**Computed density and volume per atom for crystals of two elements**

Here are the density and volume per atom of 20 crystals of two elements. None of these values is taken from experiment: each comes from my own SevenNet-0+D3(BJ) calculation in SevenNet 0.13.0.

| crystal | structure | density (g/cm³) | volume per atom (Å³) |
|---|---|---|---|
| CoSi | P2_13 | 6.9 | 10.54 |
| CdS | P6_3mc | 4.7 | 25.29 |
| ZnO | R3m | 5.6 | 12.15 |
| RbBr | rock salt | 3.4 | 40.81 |
| Cu2S | Pn-3m | 4.6 | 19.17 |
| LiCl | rock salt | 2.2 | 16.12 |
| SiO2 | P3_121 | 2.6 | 12.62 |
| BiF3 | Fm-3m | 9.5 | 11.61 |
| TiO2 | P6_222 | 2.2 | 19.82 |
| ZnTe | zinc blende | 5.7 | 28.21 |
| SrSe | rock salt | 4.6 | 30.07 |
| Bi2Te3 | R3m | 7.9 | 33.75 |
| MgO | rock salt | 3.6 | 9.28 |
| Bi2Se3 | R3m | 7.7 | 28.40 |
| ZnO | P4_2/mnm | 5.3 | 12.70 |
| RbGa3 | I-4m2 | 4.9 | 24.84 |
| BiI3 | R-3 | 5.9 | 41.80 |
| In2S3 | Imm2 | 4.3 | 25.39 |
| LiI | rock salt | 4.4 | 25.19 |
| MoSe2 | P6_3/mmc | 7.0 | 20.11 |

The volume per atom is nearly the same for TiO2 and MoSe2 (19.82 Å³ and 20.11 Å³), yet their densities differ clearly: 2.2 g/cm³ and 7.0 g/cm³. Sorting the crystals by volume per atom does not bring their density into any recognisable order. The relation I rely on is that density equals mean atomic mass over volume per atom. In u and Å³ this ratio times 1.6605 is the density in g/cm³.